Consider 13 point defects in crystals that contain tin. For each of them, distance to the site's neighbours and change in volume per atom were calculated with PET-MAD-S 1.6+D3(BJ), using UPET, and the results are collected in the table.

| crystal | crystal structure | defect | mean distance to neighbours (Å) | change in volume (%) |
|---|---|---|---|---|
| Sn2SeS3 | P3m1 | 16.7% I | 3.084 | 5.7 |
| ZrSnSe3S | P3m1 | Br-doped, −1% biaxial strain in the (0001) plane, cell of 24 atoms | 2.813 | 0.1 |
| PtSnS4 | P2/m | Br-doped, cell of 24 atoms | 2.799 | 2.0 |
| Sn4Se5S3 | Cm | Bi-doped, cell of 24 atoms | 2.784 | 0.9 |
| GeSn4Se5S5 | P3m1 | 6.67% Cl | 2.762 | 0.4 |
| ThPtSn | half-Heusler | Hf-doped, cell of 24 atoms | 2.744 | -2.3 |
| Hf2PtSnS8 | P2/m | 12.5% As | 2.723 | -2.0 |
| SnSe2 | CdI2 type | 11.1% Hf | 2.690 | 0.0 |
| HfSnSeS3 | P3m1 | Cl-doped, cell of 24 atoms | 2.660 | -1.0 |
| SnS2 | P6_3mc | 25% Se | 2.540 | -2.1 |
| CdCu2SnSe4 | I-42m | As-doped, cell of 32 atoms | 2.450 | -0.3 |
| SnO2 | rutile | 12.5% F, +3% biaxial strain in the (001) plane | 2.238 | 2.5 |
| SnSiO4 | Cmmm | 6.25% F, +1% biaxial strain in the (001) plane | 1.981 | 1.4 |

Plotted against each other, change in volume per atom and distance to the site's neighbours would show no clear trend in this table.